Crystals that contain phosphorus, mean nearest-neighbour distance, density and formation energy

This entry lists 15 crystals that contain phosphorus together with their mean nearest-neighbour distance, density and formation energy, which I obtained from PBEsol calculations in the unnamed plane-wave code. The mean atomic mass is determined by the formula and is not a computed result.

| crystal | structure | mean nearest-neighbour distance (Å) | mean atomic mass (u) | density (g/cm³) | formation energy (eV/atom) |
|---|---|---|---|---|---|
| Ag3PO4 | Pnma | 1.8328 | 52.3 | 6.36 | -1.0551 |
| Ca3Ag3AsP2 | P-62c | 2.7328 | 64.5 | 5.46 | -0.8101 |
| CaSiP2 | I-42d | 2.3913 | 32.5 | 2.58 | -0.6943 |
| Ta2Nb3P5 | C2/m | 2.4741 | 79.5 | 8.31 | -0.6379 |
| NiP2 | Pa-3 | 2.2109 | 40.2 | 5.10 | -0.4960 |
| Li3Au3AsP | P3m1 | 2.5795 | 89.7 | 9.11 | -0.3158 |
| GaBP2 | Pmc2_1 | 2.0695 | 35.6 | 3.84 | -0.2563 |
| ZnP2 | Pna2_1 | 2.2283 | 42.4 | 3.65 | -0.2467 |
| Al4In2BiAs4P | P3m1 | 2.4970 | 73.1 | 4.80 | -0.2429 |
| Ga3SbAsP | P3m1 | 2.4341 | 72.8 | 5.11 | -0.2265 |
| Ga10Sb7As2P | Pm | 2.5267 | 86.5 | 5.43 | -0.1484 |
| In6Sb3As2P | Pm | 2.6564 | 102.9 | 5.55 | -0.1076 |
| CdP4 | P2_1/c | 2.2702 | 47.3 | 3.91 | -0.0815 |
| Ag3PSe4 | Pmn2_1 | 2.3673 | 83.8 | 5.98 | -0.0741 |
| AgP2 | P2_1/c | 2.2823 | 56.6 | 5.15 | -0.0439 |

I see the density and the mean atomic mass rising together in most cases: a crystal with a higher density usually has a higher mean atomic mass. Ag3PO4 does not fit this: its density is higher than that of Al4In2BiAs4P (6.36 g/cm³ against 4.80 g/cm³), yet its mean atomic mass is lower (52.3 u against 73.1 u). The lower density of Al4In2BiAs4P compared with Ag3PO4 is explained by the room its atoms take up, 25.3 Å³ per atom against 13.7 Å³. That more than makes up for their greater mass. A similar density does not mean a similar mean atomic mass here: NiP2 has 5.10 g/cm³ and 40.2 u, Ga3SbAsP has 5.11 g/cm³ and 72.8 u. The density ranges from 2.58 g/cm³ for CaSiP2 to 9.11 g/cm³ for Li3Au3AsP.